**Calculated Poisson's ratio, shear modulus, minimum direct gap and bulk modulus of crystals of space group Pc**

The table lists the Poisson's ratio, shear modulus, minimum direct gap and bulk modulus of 8 crystals of space group Pc, which we calculate with PBEsol in VASP 6.6.1.

```
crystal    Poisson's ratio  shear modulus (GPa)  minimum direct gap (eV)  bulk modulus (GPa)
HfWN2O2             0.2876                  118                    1.159                 238
ZrGeO4              0.3154                   87                    3.547                 206
ScTaO4              0.2707                   98                    3.040                 181
Mg2SiGeN4           0.2650                   94                    3.578                 168
LuTaO4              0.3104                   70                    3.535                 161
Zn2GeSnN4           0.2880                   79                    0.779                 161
Pt2GeCO2            0.3112                   46                    0.666                 107
SnSiO4              0.1100                   14                    3.283                  13
```

Comparing the minimum direct gap with the bulk modulus, we see no consistent pattern. The minimum direct gap is largest for Mg2SiGeN4, at 3.578 eV, and smallest for Pt2GeCO2, at 0.666 eV. Calculations of this kind leave open whether each crystal can actually be made, and some of the crystals exist only on paper.